## A table of density of states near the Fermi level and change in volume per atom for point defects in crystals that contain tungsten

Consider the 8 point defects in crystals that contain tungsten in the table below, whose density of states near the Fermi level and change in volume per atom have been obtained from PBE calculations run in the unnamed plane-wave code.

<table>
<tr><th>crystal</th><th>crystal structure</th><th>defect</th><th>DOS within 0.4 eV of the Fermi level (states/eV per atom)</th><th>change in volume (%)</th></tr>
<tr><td>WN</td><td>WC type</td><td>12.5% Sb</td><td>0.24</td><td>11.4</td></tr>
<tr><td>HfWO4</td><td>Pc</td><td>Cl-doped, cell of 24 atoms</td><td>0.35</td><td>4.3</td></tr>
<tr><td>TiWSi2</td><td>P-6m2</td><td>Hf-doped, cell of 36 atoms</td><td>0.53</td><td>1.1</td></tr>
<tr><td>WSiC2</td><td>P6_3mc</td><td>Nb-doped, cell of 32 atoms</td><td>0.39</td><td>0.7</td></tr>
<tr><td>TaWN2</td><td>Pmm2</td><td>4.17% C</td><td>0.37</td><td>0.1</td></tr>
<tr><td>W2B</td><td>I4/mcm</td><td>Mo-doped, −2% biaxial strain in the (001) plane, cell of 24 atoms</td><td>0.55</td><td>-0.1</td></tr>
<tr><td>W3Mo</td><td>Cmmm</td><td>25% Cr</td><td>0.54</td><td>-1.4</td></tr>
<tr><td>WGe</td><td>P2_13</td><td>25% P</td><td>0.60</td><td>-2.2</td></tr>
</table>

The change in volume per atom ranges from -2.2 % for WGe with 25% P up to 11.4 % for WN with 12.5% Sb. If we order the crystals by density of states near the Fermi level, the change in volume per atom mostly decreases along the list, so a higher density of states near the Fermi level tends to come with a smaller change in volume per atom. A case that runs against it is Hf-doped TiWSi2, whose density of states near the Fermi level of 0.53 states/eV per atom exceeds the 0.37 states/eV per atom of TaWN2 with 4.17% C, while its change in volume per atom of 1.1 % is larger than the value for TaWN2 with 4.17% C, 0.1 %.